Calculated density of states near the Fermi level, defect formation energy and maximum shift of a host atom for point defects in crystals that contain nitrogen

I calculated the density of states near the Fermi level, defect formation energy and maximum shift of a host atom of 19 point defects in crystals that contain nitrogen with r2SCAN, using VASP 6.6.1, and the values are collected in the table below.

| crystal | crystal structure | defect | DOS within 0.4 eV of the Fermi level (states/eV per atom) | defect formation energy (eV) | max. shift of a host atom (Å) |
|---|---|---|---|---|---|
| TaNb2CN2 | P3m1 | Ta vacancy, cell of 23 atoms | 0.3 | 4.085 | 0.135 |
| TiNb7N8 | Pmm2 | N vacancy (site 3 of 4), cell of 31 atoms | 0.3 | 3.132 | 0.037 |
| TaNbN2 | P-3m1 | N interstitial, cell of 37 atoms | 0.3 | 2.796 | 0.623 |
| ZrHfTiN3 | P3m1 | Ti vacancy, cell of 23 atoms | 0.3 | 2.885 | 0.105 |
| HfN | NiAs type | N interstitial, cell of 37 atoms | 0.2 | 3.032 | 0.663 |
| Hf4C3N | Pm-3m | Hf vacancy (next to 6 C), cell of 31 atoms | 0.2 | 8.521 | 0.075 |
| HfNbCN | R3m | Nb vacancy, cell of 27 atoms | 0.2 | 3.054 | 0.130 |
| Ta2N | P-31m | H interstitial, cell of 28 atoms | 0.4 | 0.312 | 0.023 |
| TaNbIn2N4 | P-6m2 | In vacancy, cell of 31 atoms | 0.3 | -1.085 | 0.140 |
| ZrHf4N5 | C2/m | H interstitial, cell of 31 atoms | 0.3 | 1.255 | 0.117 |
| TaNbCN | R3m | N vacancy, cell of 27 atoms | 0.3 | 1.718 | 0.084 |
| HfTi2CN2 | Imm2 | N vacancy (site 2 of 2), cell of 29 atoms | 0.3 | 3.171 | 0.095 |
| Al3Ga3PN5 | P3m1 | Al interstitial, cell of 37 atoms | 0.1 | 3.771 | 1.066 |
| TaWMoN3 | R3 | Mo-on-Ta antisite, cell of 24 atoms | 0.5 | 1.774 | 0.046 |
| Hf2Ti3CN4 | R3m | Ti-on-Hf antisite (next to 3 C and 3 N), cell of 40 atoms | 0.4 | 0.115 | 0.045 |
| TiTaCN | P4/mmm | Ti vacancy, cell of 31 atoms | 0.3 | 4.199 | 0.082 |
| Ti5CN4 | C2/m | N vacancy (site 1 of 2), cell of 29 atoms | 0.4 | 3.067 | 0.104 |
| YSc5N6 | P-3m1 | Li interstitial, cell of 37 atoms | 0.1 | 2.322 | 0.214 |
| VMo3N4 | P-3m1 | N vacancy (next to 6 Mo), cell of 31 atoms | 0.4 | 1.719 | 0.064 |

The maximum shift of a host atom ranges from 0.023 Å for the H interstitial in Ta2N up to 1.066 Å for the Al interstitial in Al3Ga3PN5. There is a loose tendency for crystals with a higher density of states near the Fermi level to have a smaller maximum shift of a host atom. One case that goes against this is the N vacancy in Ti5CN4 and the N vacancy in TiNb7N8: the N vacancy in Ti5CN4 has the higher density of states near the Fermi level of the two (0.4 states/eV per atom against 0.3 states/eV per atom), yet its maximum shift of a host atom of 0.104 Å is larger than the 0.037 Å of the N vacancy in TiNb7N8. All defects here are neutral. I computed their energies with atoms exchanged with the pure elements.